Computed elastic constant C11, volume per atom and elastic constant C12 for a set of crystals that contain germanium

Calculations with SevenNet-l3i5+D3(BJ) in SevenNet 0.13.0 provided the elastic constant C11, volume per atom and elastic constant C12 of 7 crystals that contain germanium, which are presented in the following table.

```
crystal	C11 (GPa)	volume per atom (Å³)	C12 (GPa)
Mg4Ti2SiGeO12 (R3)	343	9.8	154.95
Mg2GeSnO6 (R3)	316	10.5	124.04
Zn2GeSnO6 (R3)	329	10.6	153.09
SiGeSn2O8 (I-4m2)	336	11.3	70.85
MgGeO3 (P4mm)	200	11.5	118.87
Ge2SeS3 (P3m1)	123	19.9	43.91
Li2CdGeSe4 (I-42m)	52	23.9	38.09
```

The volume per atom ranges from 9.8 Å³ for Mg4Ti2SiGeO12 to 23.9 Å³ for Li2CdGeSe4. Crystals with a larger volume per atom tend to have a lower elastic constant C12, although the trend is not without exceptions. Zn2GeSnO6 and Mg2GeSnO6 go against this tendency. Zn2GeSnO6 has the larger volume per atom of the two (10.6 Å³ against 10.5 Å³). Yet its elastic constant C12 is higher: 153.09 GPa against 124.04 GPa.